### Calculated distance to the site's neighbours and maximum gap near the Fermi level of point defects in crystals that contain tin

Below are 9 point defects in crystals that contain tin with their distance to the site's neighbours and maximum gap near the Fermi level. Each value was computed in GPAW 26.7.0 at the PBEsol level.

```
crystal     crystal structure                                                             defect  mean distance to neighbours (Å)  max. gap near the Fermi level (eV)
GeSnS4                      –                                                      25% Al, sheet                            2.447                               0.959
CdCu2SnTe4              I-42m                                                            6.25% S                            2.421                               0.241
ZrNiSn                  I-4m2  Al-doped, −1% biaxial strain in the (001) plane, cell of 24 atoms                            2.577                               0.528
SnC                      P3m1                                         Sb-doped, cell of 30 atoms                            2.151                               0.659
Cs2SnI6                 Fm-3m                                         Bi-doped, cell of 36 atoms                            3.052                               1.338
GeSnTeSe                  R3m                                         Au-doped, cell of 28 atoms                            2.564                               0.259
SiGe5Sn3C9               P31m                                         In-doped, cell of 36 atoms                            2.156                               0.934
SiSn              zinc blende                                         Ga-doped, cell of 32 atoms                            2.445                               0.479
SnSiO4                   Cmmm  Bi-doped, +1% biaxial strain in the (001) plane, cell of 24 atoms                            2.157                               0.931
```

In this set, the maximum gap near the Fermi level does not follow the distance to the site's neighbours.